# Point defects in crystals that contain indium: maximum atomic spin moment and defect formation energy

The table holds calculated maximum atomic spin moment and defect formation energy of 8 point defects in crystals that contain indium. Method: PBEsol. Program: Quantum ESPRESSO 7.5.

| crystal | crystal structure | defect | max. spin moment of an atom (μB) | defect formation energy (eV) |
|---|---|---|---|---|
| MgAlInO4 | Imma | In vacancy, cell of 27 atoms | 0.3 | 8.2 |
| Al2GaIn2As5 | R3m | As-on-Al antisite (site 1 of 2), cell of 30 atoms | 0.0 | 2.0 |
| Al3InO6 | R3 | In vacancy, cell of 39 atoms | 0.4 | 7.9 |
| GaIn3As2P2 | Amm2 | As-on-In antisite (site 1 of 2), cell of 32 atoms | 0.0 | 1.6 |
| Ga2InN3 | P3m1 | N interstitial, cell of 25 atoms | 0.2 | 3.9 |
| Ga3In2N5 | R3m | N interstitial, cell of 31 atoms | 0.2 | 3.4 |
| Al3Ga2InN6 | Cm | Al vacancy (site 3 of 3), cell of 35 atoms | 0.5 | 9.4 |
| AlGa3In2N6 | Cm | Ga vacancy (site 3 of 3), cell of 23 atoms | 0.5 | 7.4 |

Where the defect formation energy is higher, the maximum atomic spin moment is mostly larger too. The In vacancy in MgAlInO4 does not follow this. Its defect formation energy is higher than that of the Ga vacancy in AlGa3In2N6, 8.2 eV against 7.4 eV. Yet its maximum atomic spin moment is smaller: 0.3 μB against 0.5 μB.

The defects carry no charge. Their energies assume atoms are exchanged with the pure elements.